The table below lists the density of states near the Fermi level, outward shift of the neighbours and maximum shift of a host atom of 7 point defects in crystals that contain rhodium, all calculated with r2SCAN in the unnamed plane-wave code.

```json
[
  {"crystal": "ThGaRh", "crystal structure": "P-62m", "defect": "Th-on-Rh antisite (next to 3 Ga and 6 Th), cell of 27 atoms", "DOS within 0.4 eV of the Fermi level (states/eV per atom)": 0.64, "mean outward shift of neighbours (Å)": 0.1, "max. shift of a host atom (Å)": 0.186},
  {"crystal": "ThRh3", "crystal structure": "Cu3Au type", "defect": "Th-on-Rh antisite, cell of 32 atoms", "DOS within 0.4 eV of the Fermi level (states/eV per atom)": 0.78, "mean outward shift of neighbours (Å)": 0.1, "max. shift of a host atom (Å)": 0.215},
  {"crystal": "Cu6RhIr", "crystal structure": "P-6m2", "defect": "Rh-on-Cu antisite (site 1 of 2), cell of 24 atoms", "DOS within 0.4 eV of the Fermi level (states/eV per atom)": 0.84, "mean outward shift of neighbours (Å)": 0.0, "max. shift of a host atom (Å)": 0.044},
  {"crystal": "RhRu3", "crystal structure": "P-6m2", "defect": "Ru-on-Rh antisite, cell of 36 atoms", "DOS within 0.4 eV of the Fermi level (states/eV per atom)": 0.84, "mean outward shift of neighbours (Å)": 0.0, "max. shift of a host atom (Å)": 0.015},
  {"crystal": "Rh", "crystal structure": "fcc", "defect": "Rh vacancy, cell of 26 atoms", "DOS within 0.4 eV of the Fermi level (states/eV per atom)": 1.41, "mean outward shift of neighbours (Å)": 0.0, "max. shift of a host atom (Å)": 0.034},
  {"crystal": "Al6CoRh2Ru3", "crystal structure": "Cmmm", "defect": "Ru vacancy (site 2 of 2), cell of 35 atoms", "DOS within 0.4 eV of the Fermi level (states/eV per atom)": 0.42, "mean outward shift of neighbours (Å)": 0.0, "max. shift of a host atom (Å)": 0.037},
  {"crystal": "CuRh2Se4", "crystal structure": "spinel", "defect": "Rh-on-Cu antisite, cell of 28 atoms", "DOS within 0.4 eV of the Fermi level (states/eV per atom)": 0.47, "mean outward shift of neighbours (Å)": 0.0, "max. shift of a host atom (Å)": 0.021}
]
```

Looking at the density of states near the Fermi level, the extremes are the Rh vacancy in Rh at 1.41 states/eV per atom and the Ru vacancy in Al6CoRh2Ru3 at 0.42 states/eV per atom. There is no obvious connection between the density of states near the Fermi level and the outward shift of the neighbours across these crystals.